Mean nearest-neighbour distance, shear modulus, elastic constant C44 and formation energy of crystals that contain molybdenum

Computed with PET-OMAD-S (UPET 0.3.1): mean nearest-neighbour distance, shear modulus, elastic constant C44 and formation energy for 17 crystals that contain molybdenum.

```
crystal             mean nearest-neighbour distance (Å)  shear modulus (GPa)  C44 (GPa)  formation energy (eV/atom)
TaWMoN3 (P-6m2)                                  2.1723                146.5     119.92                     -0.7343
Mo6SnAs (Pm-3)                                   2.5319                115.2      94.26                     -0.0196
TaReMoP3 (P-6)                                   2.4428                106.3     174.95                     -0.6938
V2Mo (cubic Laves)                               2.5855                 67.2      63.05                      0.0002
Nb2Mo (I4/mmm)                                   2.7512                 53.5      41.54                     -0.1006
TaWMoP3 (P-6)                                    2.4579                114.4     184.25                     -0.7658
Ta2NbMoC2 (P3m1)                                 2.1541                 95.7      64.95                     -0.5094
YMo4N5 (P4/mmm)                                  1.9353                 25.6      14.31                     -0.2046
TaWMo3As5 (P3m1)                                 2.5459                 94.1     145.94                     -0.2671
TaMo4CN4 (P-6m2)                                 2.1688                161.8     147.88                     -0.6545
WMoC (I-4m2)                                     2.0647                136.5     111.06                     -0.0512
Ti2Ru3Mo (P4/mmm)                                2.6155                101.2     107.16                     -0.4188
Ti2WMoSe2S2 (P3m1)                               2.4527                102.0     157.14                     -0.7614
Ta2WMo2C5 (P3m1)                                 2.1911                186.0     173.83                     -0.2576
TaVMo2C4 (R3m)                                   2.1306                156.8     187.48                     -0.2555
TaWMoP3 (P3m1)                                   2.4567                116.3     183.99                     -0.7504
Zr2MoC2N (P3m1)                                  2.2339                147.5     177.63                     -0.8780
```

A higher shear modulus usually goes with a higher elastic constant C44. TaMo4CN4 and TaWMoP3 (P-6) go against this: TaMo4CN4 has the higher shear modulus (161.8 GPa vs 114.4 GPa), yet its elastic constant C44 is lower (147.88 GPa vs 184.25 GPa). Mean elastic constant C44: 181.06 GPa for the 3 crystals that contain phosphorus, 114.72 GPa for the others. The highest elastic constant C44 belongs to TaVMo2C4 (187.48 GPa) and the lowest to YMo4N5 (14.31 GPa).